For 13 crystals of space group P-6m2, I give the formation energy, volume per atom and density below. These are calculated values, obtained with PBE as implemented in GPAW. Mean atomic masses come from the chemical formulas and are not part of the computed results.

```
crystal	formation energy (eV/atom)	volume per atom (Å³)	mean atomic mass (u)	density (g/cm³)
Mg14InSb	-0.0478	22.9	36.1	2.6
Al2NiCu	-0.3106	13.2	44.1	5.5
Y2MgC2	0.1584	18.4	45.2	4.1
ZrWB4	-0.5008	10.1	53.1	8.7
KMoAsCl2	-0.8200	27.5	56.2	3.4
NaSr2AsCl2	-1.6157	30.4	57.3	3.1
Zr5HfN6	-1.7059	12.0	59.9	8.3
TaNb5N6	-1.1338	10.7	60.8	9.5
Cd3Sn3B2C2	0.9192	18.2	73.9	6.8
HfTaNb2C4	-0.5405	13.6	74.2	9.1
Sc2Zr2GaIn	-0.2903	21.6	76.2	5.9
KIn2TlC2	0.8067	22.4	82.9	6.1
LuYIr6B3C	-0.4663	13.4	121.8	15.1
```

The volume per atom and the density tend to move in opposite directions in this table. Compare Cd3Sn3B2C2 with Al2NiCu: Cd3Sn3B2C2 has the larger volume per atom (18.2 Å³ versus 13.2 Å³), but a density (6.8 g/cm³) that is higher than that of Al2NiCu (5.5 g/cm³). Although Cd3Sn3B2C2 has the larger volume per atom, it is denser than Al2NiCu because its atoms are heavier on average: 73.9 u against 44.1 u. Density is mean atomic mass over volume per atom, so this accounts for the difference.